**Ionisation energy, mean nearest-neighbour distance, electron affinity and band gap of films that contain arsenic: calculated values**

I ran PBEsol calculations in VASP for 18 films that contain arsenic, and the table gives their ionisation energy, mean nearest-neighbour distance, electron affinity and band gap.

```
crystal	crystal structure	film	ionisation energy (eV)	mean nearest-neighbour distance (Å)	electron affinity (eV)	band gap (eV)
BaSrHgAs2(11-20)	P3m1	6.9 Å	3.9	2.867	3.0	1.0
LaZnAgAs2(11-20)	P3m1	4.3 Å	4.0	2.597	3.0	1.0
Ga3Sb2As(11-20)	P3m1	4.2 Å	5.0	2.508	3.9	1.1
GaAlAs2(110)	Pmn2_1	7.2 Å	4.4	2.500	3.9	0.6
AlGa2In2As5(11-20)	R3m	8.3 Å	5.1	2.492	4.0	1.0
GaIn3As2P2(010)	Cm	8.3 Å	5.1	2.464	3.9	1.2
Al2GaAs3(010)	Imm2	12.1 Å	5.2	2.446	4.3	0.9
AlGa2SbAs2(010)	Imm2	4.1 Å	5.0	2.437	3.9	1.0
Al4SbAs2P(11-20)	R3m	10.2 Å	5.0	2.436	4.6	0.4
Al2InAs2P(010)	Cm	6.1 Å	5.3	2.417	4.9	0.4
Zr4As4C(100)	I4/mmm	4.6 Å	4.4	2.416	3.8	0.6
AlInAsP(100)	Pmn2_1	6.1 Å	5.4	2.416	4.8	0.6
RuAs2(010)	Pnnm	15.4 Å	5.0	2.410	4.8	0.2
Al6SbAs3P2(010)	Cm	12.1 Å	5.1	2.409	4.5	0.6
Al2InAsP2(11-20)	P3m1	6.0 Å	5.4	2.400	5.0	0.4
Al2AsP(010)	Pmc2_1	13.6 Å	5.4	2.383	4.1	1.3
Al4InAs2P3(100)	Imm2	8.0 Å	5.4	2.383	4.3	1.1
Si4AsN3O2(110)	–	9 Å, As at the surface	5.5	1.729	4.6	0.9
```

The electron affinity and the ionisation energy tend to move together in this set: crystals with a larger electron affinity usually have a higher ionisation energy. RuAs2(010) does not follow this: its electron affinity is larger than that of Al2AsP(010) (4.8 eV against 4.1 eV), yet its ionisation energy is lower (5.0 eV against 5.4 eV). Averaged over the 8 crystals that contain phosphorus, the electron affinity is 4.5 eV. For the rest it is 3.9 eV.